# Summary of mean nearest-neighbour distance, minimum direct gap, density and formation energy in crystals that contain oxygen

Below are 13 crystals that contain oxygen with their mean nearest-neighbour distance, minimum direct gap, density and formation energy, all computed at the vdW-DF level using SIESTA.

| crystal | structure | mean nearest-neighbour distance (Å) | minimum direct gap (eV) | density (g/cm³) | formation energy (eV/atom) |
|---|---|---|---|---|---|
| Al3InO6 | R3 | 1.9271 | 3.372 | 4.8 | -2.71 |
| ScNbPb2O6 | Amm2 | 2.0816 | 2.829 | 7.2 | -2.50 |
| Ba2SrHfTi2O9 | Cmmm | 2.1848 | 2.176 | 6.3 | -3.51 |
| Ba2ZrTiO6 | P4/mmm | 2.2178 | 1.982 | 5.8 | -3.58 |
| MgO | rock salt | 2.1531 | 4.389 | 3.4 | -2.95 |
| Ba2ZrO4 | I4/mmm | 2.3014 | 3.240 | 5.7 | -3.53 |
| YTaO4 | C2/c | 1.9803 | 4.259 | 7.1 | -3.54 |
| NaReO4 | I4_1/amd | 1.8635 | 3.808 | 4.3 | -2.09 |
| W3MoO12 | Pmmm | 1.9234 | 0.294 | 6.1 | -2.30 |
| Ba2SrTi2SnO9 | Cmmm | 2.1836 | 2.312 | 5.8 | -3.05 |
| Ba2SrZrTi2O9 | Cmmm | 2.1857 | 2.143 | 5.5 | -3.48 |
| YTaO4 | P2/c | 2.0000 | 4.324 | 7.1 | -3.54 |
| Al3GaO6 | R3 | 1.9004 | 4.348 | 4.4 | -2.82 |

- Crystals with a higher formation energy tend to have a smaller mean nearest-neighbour distance.
- Compare Ba2SrTi2SnO9 and YTaO4 (C2/c): Ba2SrTi2SnO9 has the higher formation energy, -3.05 eV/atom against -3.54 eV/atom, yet its mean nearest-neighbour distance of 2.1836 Å is larger than the 1.9803 Å found for YTaO4 (C2/c).
- The largest mean nearest-neighbour distance in the table belongs to Ba2ZrO4 (2.3014 Å), the smallest to NaReO4 (1.8635 Å).